## Comparison of crystals with the bcc structure by lattice parameter a and density

We calculated the lattice parameter a and density for 11 crystals with the bcc structure using EAM in LAMMPS, and the results are gathered in the table.

```
crystal	a (Å)	density (g/cm³)
Na	4.29	0.967
Pb	3.96	11.057
Zr	3.58	6.626
Nb	3.31	8.524
Ta	3.30	16.684
Mo	3.15	10.194
Pt	3.11	21.457
V	3.03	6.082
Ru	2.99	12.549
Fe	2.87	7.879
Co	2.81	8.808
```

In this table the lattice parameter a and the density show no clear relation to each other.